### Calculated maximum atomic spin moment and density of states near the Fermi level of crystals that contain iron

For 8 crystals that contain iron we tabulate the maximum atomic spin moment and density of states near the Fermi level. These are computed results, obtained with PBEsol using FLEUR. Note for reference: the atomic positions and cells were relaxed with PBE before these calculations were run. Bear in mind that the mean atomic mass is a property of the formula alone and not an output of the calculations.

| crystal | max. spin moment of an atom (μB) | mean atomic mass (u) | DOS within 0.2 eV of the Fermi level (states/eV per atom) |
|---|---|---|---|
| FeCoB2 (Pmn2_1) | 1.2 | 34.1 | 0.61 |
| Fe2Ni (I4/mmm) | 2.6 | 56.8 | 0.82 |
| MgFeCo2 (P4/mmm) | 2.6 | 49.5 | 0.87 |
| Fe3CoNi2 (Pmmm) | 2.7 | 57.3 | 0.90 |
| Fe6NiPt (P4/mmm) | 2.8 | 73.6 | 0.91 |
| Fe2Co2N (P4/mmm) | 2.3 | 48.7 | 0.91 |
| Fe2As (P4/nmm) | 2.5 | 62.2 | 0.94 |
| Li2FeTe2 (P-4m2) | 3.3 | 65.0 | 1.00 |

The largest maximum atomic spin moment in the table belongs to Li2FeTe2, at 3.3 μB, and the smallest to FeCoB2, at 1.2 μB. The maximum atomic spin moment and the mean atomic mass tend to rise together: a larger maximum atomic spin moment mostly goes with a higher mean atomic mass. Compare Fe2Ni with Fe2As. The maximum atomic spin moment is 2.6 μB for Fe2Ni and 2.5 μB for Fe2As, so Fe2Ni has the larger maximum atomic spin moment, but its mean atomic mass is lower: 56.8 u against 62.2 u. Of the crystals in the table, 4 contain cobalt. Their maximum atomic spin moment averages 2.2 μB, against 2.8 μB for the others.